This table collects r2SCAN results for the maximum gap near the Fermi level and maximum shift of a host atom of 11 point defects in crystals that contain gallium. I performed the calculations with the unnamed code.

```
crystal        crystal structure                                                      defect  max. gap near the Fermi level (eV)  max. shift of a host atom (Å)
Ga2In4As3P3                   Cm                   P vacancy (site 3 of 3), cell of 35 atoms                               0.427                           0.80
ScAl2GaN4                     Pm                            N interstitial, cell of 33 atoms                               1.727                           0.73
YAlGa4N6                      Cm                           Al interstitial, cell of 37 atoms                               1.358                           0.44
Al3Ga2InTe6                    –          Te vacancy (next to 3 Al), sheet, cell of 35 atoms                               0.843                           0.40
Ga2InP3                    I-4m2                                In vacancy, cell of 29 atoms                               1.255                           0.34
Al2GaInN4                  P-42m                         In-on-Al antisite, cell of 32 atoms                               2.124                           0.21
GaIn2P3                     P3m1           Ga-on-In antisite (site 1 of 4), cell of 36 atoms                               1.045                           0.17
Al4Ga3AsP6                   R3m                           Cu interstitial, cell of 57 atoms                               1.017                           0.07
Al5Ga2InAs2P6                 P1            As-on-P antisite (site 6 of 6), cell of 32 atoms                               1.842                           0.06
Ga2AsP                        Pm                           Cu interstitial, cell of 25 atoms                               0.669                           0.05
Al2Ga4As3P3                   P1  Ga-on-Al antisite (next to 1 As and 3 P), cell of 36 atoms                               1.712                           0.00
```

The maximum gap near the Fermi level ranges from 0.427 eV for the P vacancy in Ga2In4As3P3 to 2.124 eV for the In-on-Al antisite in Al2GaInN4. In these data, knowing the maximum gap near the Fermi level of a crystal says little about its maximum shift of a host atom. For the N interstitial in ScAl2GaN4 and the Ga-on-Al antisite in Al2Ga4As3P3, the maximum shifts of a host atom (0.73 Å and 0.00 Å) differ clearly, although the maximum gaps near the Fermi level (1.727 eV and 1.712 eV) are nearly the same. The mean maximum gap near the Fermi level is 1.518 eV for the 7 crystals that contain aluminium and 0.849 eV for those that do not.